**Density and effective electron mass of crystals that contain boron**

For 11 crystals that contain boron, the density and effective electron mass were calculated with GFN1-xTB, using tblite, and the results are collected in the following table.

| crystal | structure | density (g/cm³) | electron mass (mₑ) |
|---|---|---|---|
| AlB5N6 | R3 | 3.4 | 2.1 |
| B2PN | Ima2 | 3.1 | 0.9 |
| AlGaB10As2N10 | P1 | 2.8 | 0.9 |
| B2PN | Cmm2 | 2.2 | 0.8 |
| InB3N4 | P-43m | 5.1 | 0.6 |
| AlB3N4 | Pm | 3.0 | 0.6 |
| B3PN2 | Cmcm | 2.3 | 0.6 |
| B8SbAsP6 | Amm2 | 3.9 | 0.5 |
| B3AsP2 | P3m1 | 3.8 | 0.5 |
| B4AsP2N | Amm2 | 3.7 | 0.4 |
| B6P5N | P-62m | 2.1 | 0.2 |

At the extremes of the table are InB3N4, whose density of 5.1 g/cm³ is the highest density listed, and B6P5N, whose density of 2.1 g/cm³ is the lowest density. No clear relation between the density and the effective electron mass is evident in this table.